The table below lists the minimum direct gap, ionisation energy and mean nearest-neighbour distance of 14 single layers, as calculated with LDA in VASP.

| crystal | minimum direct gap (eV) | ionisation energy (eV) | mean nearest-neighbour distance (Å) |
|---|---|---|---|
| ZrO2 | 4.8 | 8.2 | 2.0945 |
| ZnCl2 | 4.6 | 7.8 | 2.4191 |
| BN | 4.6 | 6.1 | 1.4379 |
| GaS | 2.9 | 6.4 | 2.3083 |
| MgPb2O3 | 2.7 | 4.9 | 2.0726 |
| HgCl2 | 2.4 | 7.7 | 2.4848 |
| GeC | 2.1 | 5.1 | 1.8601 |
| HgI2 | 1.9 | 6.2 | 2.7789 |
| PtSe2 | 1.6 | 5.9 | 2.4881 |
| PtTe2 | 1.1 | 4.9 | 2.6619 |
| Zr2PtSnS8 | 1.0 | 6.4 | 2.4438 |
| ZrTiSn2S8 | 0.9 | 6.7 | 2.4502 |
| BiSb3Te6 | 0.9 | 5.2 | 2.9952 |
| SnTe | 0.5 | 4.1 | 2.8838 |

Across the table, crystals with a larger mean nearest-neighbour distance mostly have a smaller minimum direct gap, although the link is not strict. The tendency does not hold for ZnCl2 and GeC. Here the crystal with the larger mean nearest-neighbour distance is ZnCl2 (2.4191 Å against 1.8601 Å), but the minimum direct gap of ZnCl2 (4.6 eV) is larger than that of GeC (2.1 eV). If the crystals that contain tin are taken separately, their 3 values of minimum direct gap average 0.8 eV, whereas the others average 2.7 eV.